Listed are 6 carbon interstitials in crystals that contain boron with their density of states near the Fermi level and maximum shift of a host atom, as calculated with PBEsol in GPAW 26.7.0.

```
crystal  crystal structure                            defect  DOS within 0.4 eV of the Fermi level (states/eV per atom)  max. shift of a host atom (Å)
WB                    Cmcm  C interstitial, cell of 29 atoms                                                      0.371                          0.534
BaIr2B2             I4/mmm  C interstitial, cell of 26 atoms                                                      0.323                          0.517
YSc3B8              P6/mmm  C interstitial, cell of 25 atoms                                                      0.287                          0.445
Hf4BC3               Pm-3m  C interstitial, cell of 33 atoms                                                      0.214                          2.212
RhB              NiAs type  C interstitial, cell of 33 atoms                                                      0.214                          0.319
YB6                  Pm-3m  C interstitial, cell of 29 atoms                                                      0.116                          0.518
```

The C interstitial in WB has the highest density of states near the Fermi level in the table, 0.371 states/eV per atom. The lowest density of states near the Fermi level, 0.116 states/eV per atom, belongs to the C interstitial in YB6. The density of states near the Fermi level varies without clear regard to the maximum shift of a host atom. The C interstitial in BaIr2B2 and the C interstitial in YB6 have nearly the same maximum shift of a host atom (0.517 Å and 0.518 Å) but clearly different density of states near the Fermi level (0.323 states/eV per atom and 0.116 states/eV per atom).